Calculations with PBEsol, run in VASP 6.6.1, supplied the Poisson's ratio, effective hole mass and longitudinal speed of sound of the 10 crystals of space group P4/mmm collected in the table below.

<table>
<tr><th>crystal</th><th>Poisson's ratio</th><th>hole mass (mₑ)</th><th>longitudinal speed of sound (km/s)</th></tr>
<tr><td>RbLiI2</td><td>0.29</td><td>0.8</td><td>2.53</td></tr>
<tr><td>BaLi4Se2I2</td><td>0.32</td><td>0.7</td><td>3.14</td></tr>
<tr><td>Na2HI</td><td>0.25</td><td>1.2</td><td>3.42</td></tr>
<tr><td>K2BrCl</td><td>0.27</td><td>1.4</td><td>3.43</td></tr>
<tr><td>CdPbF4</td><td>0.38</td><td>2.3</td><td>4.13</td></tr>
<tr><td>CsMg4P3</td><td>0.23</td><td>1.2</td><td>4.70</td></tr>
<tr><td>CsBe4P3</td><td>0.19</td><td>0.3</td><td>5.93</td></tr>
<tr><td>BaSr2Hf3O9</td><td>0.25</td><td>1.3</td><td>6.33</td></tr>
<tr><td>Ba2TaAlO6</td><td>0.23</td><td>1.4</td><td>6.56</td></tr>
<tr><td>SrHfAl2O6</td><td>0.22</td><td>0.8</td><td>7.54</td></tr>
</table>

In most cases, the crystals with the higher Poisson's ratio turn out to be the ones with the lower longitudinal speed of sound. Not every crystal follows suit. Although CdPbF4 exceeds RbLiI2 in Poisson's ratio, with 0.38 against 0.29, its longitudinal speed of sound of 4.13 km/s is higher than that of RbLiI2, which is 2.53 km/s. CsBe4P3 has the lowest Poisson's ratio in the table (0.19), and CdPbF4 the highest (0.38).